The table lists the formation energy, mean nearest-neighbour distance and density of 11 crystals of space group P2_1/c, calculated with PET-OMat-S+D3(BJ) in UPET 0.3.1. The column of mean atomic mass is derived from the formula alone.

| crystal | formation energy (eV/atom) | mean atomic mass (u) | mean nearest-neighbour distance (Å) | density (g/cm³) |
|---|---|---|---|---|
| As2Se3 | −0.086 | 77 | 2.441 | 5.26 |
| AsPS3 | −0.228 | 40 | 2.165 | 3.07 |
| ZnGeN2 | −0.250 | 42 | 1.898 | 5.70 |
| RhSb2 | −0.471 | 115 | 2.613 | 8.83 |
| IrAs2 | −0.479 | 114 | 2.445 | 10.81 |
| SiS2 | −0.759 | 31 | 2.138 | 2.29 |
| CsInS3 | −0.835 | 69 | 2.534 | 3.59 |
| InAgBr4 | −0.877 | 90 | 2.684 | 5.21 |
| YCuSe2 | −1.252 | 78 | 2.519 | 6.37 |
| SrSiN2 | −1.378 | 36 | 1.942 | 4.39 |
| RbInBr4 | −1.400 | 87 | 2.768 | 4.18 |

A higher density mostly goes with a higher mean atomic mass. ZnGeN2 departs from this trend: its density of 5.70 g/cm³ exceeds the 4.18 g/cm³ of RbInBr4, yet its mean atomic mass of 42 u is lower than the 87 u of RbInBr4. Density is mean atomic mass divided by volume per atom. For RbInBr4, the volume per atom of 34.43 Å³, against 12.10 Å³ for ZnGeN2, more than offsets its heavier atoms, making it the less dense crystal. The highest density belongs to IrAs2 (10.81 g/cm³), the lowest to SiS2 (2.29 g/cm³).